The table below lists the formation energy and mean nearest-neighbour distance of 9 crystals that contain tungsten, calculated with rVV10 in the unnamed plane-wave code. The mean atomic mass column is derived from the formula of each crystal, not calculated.

| crystal | formation energy (eV/atom) | mean nearest-neighbour distance (Å) | mean atomic mass (u) |
|---|---|---|---|
| Ti3WTe2Se5S (P3m1) | -0.724 | 2.63 | 84 |
| WMo3Se6S2 (Cm) | -0.658 | 2.50 | 84 |
| WSn4S10 (P-3m1) | -0.469 | 2.58 | 65 |
| Ta3WTe4Se4 (P3m1) | -0.369 | 2.71 | 129 |
| W2Sn2TeSeS6 (P3m1) | -0.343 | 2.57 | 84 |
| WMoSe4 (P3m1) | -0.299 | 2.59 | 99 |
| W3MoTe4Se4 (Pm) | -0.217 | 2.66 | 123 |
| WSn3Se8 (P-3m1) | -0.216 | 2.73 | 98 |
| W4Te5Se3 (Cm) | -0.139 | 2.66 | 134 |

In general, the higher the mean atomic mass, the larger the mean nearest-neighbour distance, although the trend is not strict. Compare W4Te5Se3 and WSn3Se8: the mean atomic mass is 134 u for W4Te5Se3 and 98 u for WSn3Se8, so W4Te5Se3 has the higher mean atomic mass. Its mean nearest-neighbour distance, however, is smaller: 2.66 Å against 2.73 Å. Likewise, WMo3Se6S2 has a higher mean atomic mass than WSn4S10, 84 u against 65 u, while the mean nearest-neighbour distance of WMo3Se6S2 is smaller than that of WSn4S10, 2.50 Å against 2.58 Å. The largest mean nearest-neighbour distance in the table belongs to WSn3Se8, with 2.73 Å. The smallest belongs to WMo3Se6S2, with 2.50 Å.